## Mean nearest-neighbour distance and band gap: results for crystals of space group C2

Below are 16 crystals of space group C2 with their mean nearest-neighbour distance and band gap. We computed them with r2SCAN, using GPAW.

```
crystal        mean nearest-neighbour distance (Å)  band gap (eV)
Pd5Pt3W4                                      2.72           0.00
ZrTiSi2Ge2                                    2.64           0.00
TaNb5Al4Mo6                                   2.60           0.00
TaNb3P4                                       2.53           0.00
Si2GePbO8                                     1.68           2.58
ZrHfTi2Si6Ge2                                 2.61           0.00
Ti2WSi3Ge3                                    2.58           0.00
Pd5Pt3Mo4                                     2.72           0.00
SiC3                                          1.67           2.27
Zr2HfTiSi4Ge4                                 2.65           0.00
Si2GeO6                                       1.64           5.48
Ti2WSi5Ge                                     2.54           0.00
Hf3Ge3N8                                      1.89           2.16
TaNb3N4                                       2.21           0.59
NbNiSi2Ge2                                    2.57           0.00
Nb3AsP2                                       2.55           0.00
```

A larger band gap tends to go with a smaller mean nearest-neighbour distance. Compare Si2GePbO8 and SiC3. Si2GePbO8 has a larger band gap (2.58 eV, against 2.27 eV for SiC3), but a larger mean nearest-neighbour distance (1.68 Å, against 1.67 Å).